### Calculated mean nearest-neighbour distance and density for crystals that contain silicon

Values of mean nearest-neighbour distance and density for 13 crystals that contain silicon. They were calculated in VASP with PBE. The column for mean atomic mass is not computed. It is taken from the chemical formula.

```
crystal     structure  mean nearest-neighbour distance (Å)  density (g/cm³)  mean atomic mass (u)
SiO2              I-4                               1.6237             2.01                  20.0
MgSiN2            R3m                               1.7937             3.02                  20.1
Si7Ge3C4           Cm                               2.0136             3.82                  33.0
SiGe2SnO8        Immm                               1.8637             5.78                  35.0
Si4GeSnC2          Pm                               2.0587             4.00                  41.0
Si4GePb2C5         Pm                               1.9811             6.24                  55.0
TiTaSi3Ge          C2                               2.5747             7.18                  64.3
Hf2TiWSi8        C222                               2.5723             7.51                  67.8
CeFeNiSi         Cmcm                               2.4800             7.19                  70.7
HfTi2TaSi4       Pmm2                               2.6038             7.44                  70.9
LaNbSi2        Pmn2_1                               2.6388             6.02                  72.0
Ru6Si2B         P-62m                               2.3504             9.89                  74.8
CoNiIr2Si4         Pm                               2.3510             9.52                  76.8
```

- Mean nearest-neighbour distance ranges from 1.6237 Å for SiO2 to 2.6388 Å for LaNbSi2.
- A higher mean atomic mass mostly goes with a larger mean nearest-neighbour distance in this table.
- An example that breaks the trend is Ru6Si2B, whose mean atomic mass of 74.8 u is higher than the 64.3 u of TiTaSi3Ge, but whose mean nearest-neighbour distance of 2.3504 Å is smaller than the 2.5747 Å of TiTaSi3Ge.

PBE tends to overestimate volumes slightly. This makes the densities slightly too low.